We run the unnamed code with r2SCAN on 10 films with (11-20) faces and report their calculated work function and density of states near the Fermi level in the table.

| crystal | crystal structure | film | work function (eV) | DOS within 0.2 eV of the Fermi level (states/eV per atom) |
|---|---|---|---|---|
| YNbN2(11-20) | P6_3/mmc | 7.9 Å | 3.145 | 0.39 |
| NbS(11-20) | NiAs type | 6.5 Å | 3.924 | 0.66 |
| Si5C3(11-20) | P3m1 | 4.8 Å | 4.652 | 0.10 |
| TaMoCN(11-20) | P3m1 | 4.4 Å | 4.029 | 0.36 |
| TiNbAlC(11-20) | P-6m2 | 4.6 Å | 3.732 | 0.68 |
| LaY(11-20) | R3m | 5.5 Å | 2.788 | 1.85 |
| Ti2GaC(11-20) | P6_3/mmc | 7.6 Å | 3.072 | 0.73 |
| ZrHfTiN3(11-20) | P3m1 | 4.7 Å | 3.139 | 0.57 |
| Nb4C3(11-20) | R-3m | 4.7 Å | 3.617 | 0.66 |
| Cd4TeS3(11-20) | R-3m | 5.8 Å | 5.012 | 0.35 |

At 5.012 eV, the work function of Cd4TeS3(11-20) exceeds that of every other crystal here, and at 2.788 eV, the work function of LaY(11-20) falls below all the rest. Crystals with a larger work function mostly have a lower density of states near the Fermi level. TiNbAlC(11-20) and ZrHfTiN3(11-20) run against this tendency: TiNbAlC(11-20) has the larger work function of the two (3.732 eV against 3.139 eV), yet its density of states near the Fermi level, 0.68 states/eV per atom, is higher than that of ZrHfTiN3(11-20), 0.57 states/eV per atom. Another exception involves NbS(11-20) and YNbN2(11-20). Although the work function of NbS(11-20) is larger (3.924 eV against 3.145 eV), the density of states near the Fermi level of NbS(11-20) is higher than that of YNbN2(11-20) (0.66 states/eV per atom against 0.39 states/eV per atom).